# Point defects in crystals that contain tellurium: substitution energy, distance to the site's neighbours and change in volume per atom

The table lists the substitution energy, distance to the site's neighbours and change in volume per atom of 10 point defects in crystals that contain tellurium, calculated with PBEsol in VASP 6.6.1.

```
crystal	crystal structure	defect	substitution energy (eV)	mean distance to neighbours (Å)	change in volume (%)
SnPb3Te3Se	P4/mmm	Bi-doped, cell of 32 atoms	1.498	3.19	0.48
KLiTe	P4/nmm	Cd-doped, +1.5% biaxial strain in the (001) plane, cell of 24 atoms	2.189	3.01	1.91
Ba2ZnTeO6	Fm-3m	K-doped, cell of 30 atoms	4.492	2.90	-0.35
Cd4Te3Se	Pmm2	Cl-doped, cell of 32 atoms	0.521	2.82	1.41
Zn3Hg2Te3S2	R3m	Al-doped, cell of 30 atoms	0.674	2.63	1.12
Hg4Te3Se	P-43m	S-doped, cell of 32 atoms	0.158	2.60	-0.72
CdHgTeS	R3m	As-doped, cell of 28 atoms	1.110	2.56	-1.84
PdTe2	Pa-3	Co-doped, cell of 24 atoms	0.378	2.55	-1.91
InAuTe2	R3m	As-doped, cell of 28 atoms	0.142	2.48	-1.75
Cu2HgSiTe4	I-42m	B-doped, cell of 32 atoms	1.020	2.30	-2.61
```

A larger change in volume per atom mostly goes with a larger distance to the site's neighbours in this table. Cl-doped Cd4Te3Se runs against this: its change in volume per atom is larger than that of Bi-doped SnPb3Te3Se (1.41 % against 0.48 %), yet its distance to the site's neighbours is smaller (2.82 Å against 3.19 Å). Al-doped Zn3Hg2Te3S2 compared with K-doped Ba2ZnTeO6 is an exception too. Although the change in volume per atom of Al-doped Zn3Hg2Te3S2 is larger (1.12 % against -0.35 %), its distance to the site's neighbours is smaller: 2.63 Å against 2.90 Å. Of the listed crystals, 4 contain mercury. Their mean distance to the site's neighbours is 2.52 Å, against 2.82 Å for the remainder. For Bi-doped SnPb3Te3Se the distance to the site's neighbours is 3.19 Å, the largest distance to the site's neighbours listed. For B-doped Cu2HgSiTe4 it is 2.30 Å, the smallest distance to the site's neighbours listed.

All defects are taken as neutral, with energies for atoms exchanged with the pure elements.